Point defects in crystals that contain silver compared by distance to the site's neighbours and change in volume per atom

The table below lists 9 point defects in crystals that contain silver with their distance to the site's neighbours and change in volume per atom, all calculated with PBEsol in VASP.

```
crystal     crystal structure                      defect  mean distance to neighbours (Å)  change in volume (%)
MgAg                     R-3m                    6.25% Zn                             2.89                 −1.17
Al2CuAg                 P-6m2                      25% In                             2.91                  4.46
Ag                   P6_3/mmc                    2.78% Au                             2.87                  0.02
InAg                       Pm                      10% Cd                             3.09                  3.00
Ag3SbS3                   R3c  Si-doped, cell of 28 atoms                             2.23                 −3.02
Ba2AgIO6                Fm-3m  Te-doped, cell of 40 atoms                             1.95                 −0.95
InAgSeS                   R3m  Bi-doped, cell of 28 atoms                             2.92                  2.94
Cs2YAgCl6               Fm-3m  Ce-doped, cell of 40 atoms                             2.70                  1.44
Zr2CuAgSi4              P-4m2  Pt-doped, cell of 32 atoms                             2.55                 −0.27
```

For the distance to the site's neighbours, the range runs from 1.95 Å for Te-doped Ba2AgIO6 up to 3.09 Å for InAg with 10% Cd. As a rule of thumb for this table, the larger the change in volume per atom, the larger the distance to the site's neighbours, although the trend is not strict. For Ce-doped Cs2YAgCl6 against MgAg with 6.25% Zn it works the other way: the larger change in volume per atom belongs to Ce-doped Cs2YAgCl6 (1.44 % against −1.17 %), but the distance to the site's neighbours of Ce-doped Cs2YAgCl6 is smaller (2.70 Å against 2.89 Å).